Calculations with r2SCAN, run in the unnamed code, gave the effective electron mass, minimum optical phonon frequency and band gap of 7 crystals of space group C2/m that contain nitrogen, which are listed in the table.

\begin{tabular}{lrrr}
\hline
crystal & electron mass (mₑ) & min. optical phonon at Γ (cm⁻¹) & band gap (eV) \\
\hline
YAl4N5 & 0.56 & 182.5 & 2.293 \\
Sc2Al2InN5 & 0.58 & 132.7 & 2.210 \\
YGa4N5 & 0.17 & -135.2 & 1.947 \\
YSc2In2N5 & 0.52 & 116.8 & 1.802 \\
Y2Sc2InN5 & 0.37 & 98.9 & 1.154 \\
YIn4N5 & 0.11 & 114.5 & 0.838 \\
Y2Sc3AlN6 & 0.28 & -107.5 & 0.598 \\
\hline
\end{tabular}

Across the table, the band gap was generally larger for crystals whose effective electron mass was larger. Against this tendency, Y2Sc2InN5 had a larger effective electron mass than YGa4N5 (0.37 mₑ against 0.17 mₑ) but a band gap that was smaller (1.154 eV against 1.947 eV). Of the crystals in the table, YAl4N5 had the largest band gap, at 2.293 eV, and Y2Sc3AlN6 the smallest band gap, at 0.598 eV. We listed imaginary phonon frequencies as negative numbers in the table. A negative frequency therefore meant that the structure was not stable in this form.